For 8 films with (11-20) faces, we calculated the ionisation energy, electron affinity and minimum direct gap with LDA, using PySCF. The results are collected in the table below. The relaxation of the structures was carried out with r2SCAN, before the calculations reported here.

```
crystal           crystal structure    film  ionisation energy (eV)  electron affinity (eV)  minimum direct gap (eV)
Ba2TlPCl2(11-20)              P-6m2   4.4 Å                    3.24                   2.837                      0.4
In4CdSb4S(11-20)                R3m   6.8 Å                    4.96                   4.482                      0.6
InBiTe2(11-20)                 R-3m   4.5 Å                    4.71                   4.149                      0.7
GeTe(11-20)                     R3m   8.4 Å                    5.10                   4.415                      0.8
PdTeSe(11-20)                  P3m1   3.9 Å                    4.78                   4.238                      0.9
KBiS2(11-20)                   R-3m  10.2 Å                    4.46                   3.423                      1.0
KInS2(11-20)                   R-3m   5.8 Å                    4.63                   3.164                      1.5
Cd2TeSe(11-20)                 P3m1   6.7 Å                    5.81                   4.201                      1.6
```

The ionisation energy and the electron affinity broadly follow each other in this table: where one is higher, the other is mostly larger. Against the tendency, the electron affinity of Cd2TeSe(11-20) is smaller than that of In4CdSb4S(11-20) (4.201 eV against 4.482 eV), even though Cd2TeSe(11-20) has the higher ionisation energy (5.81 eV against 4.96 eV). The mean electron affinity is 4.251 eV among the 4 crystals that contain tellurium and 3.477 eV among all others. The ionisation energy barely separates InBiTe2(11-20) and KInS2(11-20), at 4.71 eV and 4.63 eV. The electron affinity does: 4.149 eV against 3.164 eV. The electron affinity ranges from 2.837 eV for Ba2TlPCl2(11-20) to 4.482 eV for In4CdSb4S(11-20).